# Electron affinity and ionisation energy of films that contain carbon, as calculated

Let's start with the table. It holds the electron affinity and ionisation energy of 8 films that contain carbon, all computed with revPBE in SIESTA. Before any of this, the structures had already been relaxed with PBEsol.

| crystal | crystal structure | film | electron affinity (eV) | ionisation energy (eV) |
|---|---|---|---|---|
| Al3Ga10C2(0001) | – | 12 Å, Al at the surface | 3.134 | 3.28 |
| Rb4PdPtC4(11-20) | P-3m1 | 8.0 Å | 1.020 | 1.98 |
| ZrSiC2(11-20) | P6_3mc | 6.6 Å | 2.410 | 3.12 |
| Ga13C2(0001) | – | 12 Å, Ga at the surface | 3.416 | 3.46 |
| Si2GeC(100) | Pmn2_1 | 10.1 Å | 4.384 | 4.68 |
| VGaC2(11-20) | P6_3mc | 8.2 Å | 3.497 | 4.05 |
| MoSi3C4(11-20) | P3m1 | 6.2 Å | 4.262 | 4.41 |
| VAlC2(11-20) | P6_3mc | 6.6 Å | 3.712 | 4.25 |

The ranking by electron affinity and the ranking by ionisation energy are identical here, crystal for crystal. The ionisation energy spans from 1.98 eV for Rb4PdPtC4(11-20) up to 4.68 eV for Si2GeC(100).